Calculated minimum optical phonon frequency, Poisson's ratio and volume per atom for crystals of space group Cmcm

This table lists the minimum optical phonon frequency, Poisson's ratio and volume per atom of 8 crystals of space group Cmcm. The values were calculated with MACE-MPA-0+D3(BJ) in MACE.

```json
[
  {"crystal": "SrAgPO4", "min. optical phonon at Γ (cm⁻¹)": 36.28, "Poisson's ratio": 0.38, "volume per atom (Å³)": 14.25},
  {"crystal": "MgAgPO4", "min. optical phonon at Γ (cm⁻¹)": 62.54, "Poisson's ratio": 0.35, "volume per atom (Å³)": 11.34},
  {"crystal": "SnPbO3", "min. optical phonon at Γ (cm⁻¹)": 48.88, "Poisson's ratio": 0.27, "volume per atom (Å³)": 14.30},
  {"crystal": "Y3NbO7", "min. optical phonon at Γ (cm⁻¹)": -92.58, "Poisson's ratio": 0.28, "volume per atom (Å³)": 13.25},
  {"crystal": "PbGeO3", "min. optical phonon at Γ (cm⁻¹)": 52.01, "Poisson's ratio": 0.27, "volume per atom (Å³)": 12.54},
  {"crystal": "CuAgSe", "min. optical phonon at Γ (cm⁻¹)": 37.78, "Poisson's ratio": 0.33, "volume per atom (Å³)": 19.29},
  {"crystal": "CdAgPO4", "min. optical phonon at Γ (cm⁻¹)": 46.46, "Poisson's ratio": 0.37, "volume per atom (Å³)": 12.72},
  {"crystal": "CaAgPO4", "min. optical phonon at Γ (cm⁻¹)": 43.97, "Poisson's ratio": 0.32, "volume per atom (Å³)": 13.00}
]
```

There is no obvious pattern linking the Poisson's ratio to the minimum optical phonon frequency in these data. A mean Poisson's ratio of 0.35 is found for the 5 crystals that contain silver. The remaining crystals give a mean of 0.27. The phonon frequencies are collected in the table. A frequency below zero in the table is really an imaginary frequency. It tells us that this form of the structure is not stable. The calculations say nothing about whether a crystal can be made. Some of the crystals in this list are only on paper.